Each row gives transverse speed of sound, longitudinal speed of sound and lattice parameter a for one of 7 crystals of the Cu3Au type. The values come from r2SCAN calculations in the unnamed code.

| crystal | transverse speed of sound (km/s) | longitudinal speed of sound (km/s) | a (Å) |
|---|---|---|---|
| NbRh3 | 3.699 | 6.48 | 3.866 |
| NbIr3 | 3.421 | 5.80 | 3.899 |
| La3In | 1.685 | 3.09 | 5.074 |
| Ac3La | 1.111 | 2.12 | 5.599 |
| Al3Cu | 3.317 | 6.37 | 3.887 |
| ThSc3 | 2.376 | 4.10 | 4.737 |
| Rh3Ru | 3.807 | 6.57 | 3.794 |

The transverse speed of sound and the longitudinal speed of sound tend to increase together in this table. NbIr3 and Al3Cu go against this tendency. NbIr3 has the higher transverse speed of sound of the two (3.421 km/s against 3.317 km/s). Yet its longitudinal speed of sound is lower: 5.80 km/s against 6.37 km/s. Rh3Ru and Ac3La mark the two ends of the transverse speed of sound range. The value is 3.807 km/s for Rh3Ru and 1.111 km/s for Ac3La.